Calculated formation energy, net spin moment per atom and volume per atom of crystals that contain indium

For 10 crystals that contain indium, the formation energy, net spin moment per atom and volume per atom given below were calculated at the PBE+U level using VASP. The values of mean atomic mass derive from the composition, not from the calculations.

| crystal | mean atomic mass (u) | formation energy (eV/atom) | net moment per atom (μB) | volume per atom (Å³) |
|---|---|---|---|---|
| SrCrInF6 (P-31c) | 41 | -3.161 | 0.33 | 17.2 |
| Eu2GaInO5 (Ima2) | 63 | -2.593 | 1.56 | 15.1 |
| Ca3InCoO6 (R-3c) | 35 | -2.575 | 0.00 | 12.2 |
| Ca2In2NiO6 (I4/mmm) | 42 | -2.097 | 0.14 | 13.5 |
| AlInCo2O5 (P6_3/mmc) | 38 | -2.078 | 0.00 | 11.8 |
| V2InAgO6 (Cmcm) | 42 | -1.921 | 0.00 | 11.2 |
| CrIn2Fe3O9 (Ama2) | 40 | -1.883 | 0.13 | 11.8 |
| MnInO2 (Pna2_1) | 50 | -1.647 | 0.00 | 15.9 |
| InCo2AsO6 (R3) | 40 | -1.596 | 0.00 | 10.9 |
| EuInPd (Pnma) | 124 | -0.677 | 2.38 | 24.9 |

A larger net spin moment per atom is, for the most part, accompanied by a larger volume per atom. CrIn2Fe3O9 and MnInO2 run against this tendency. The net spin moment per atom of CrIn2Fe3O9 is larger (0.13 μB against 0.00 μB), yet its volume per atom is smaller (11.8 Å³ against 15.9 Å³).

Not all of the crystals considered here are necessarily obtainable, as calculations of this kind cannot show this. Some exist only as computed structures.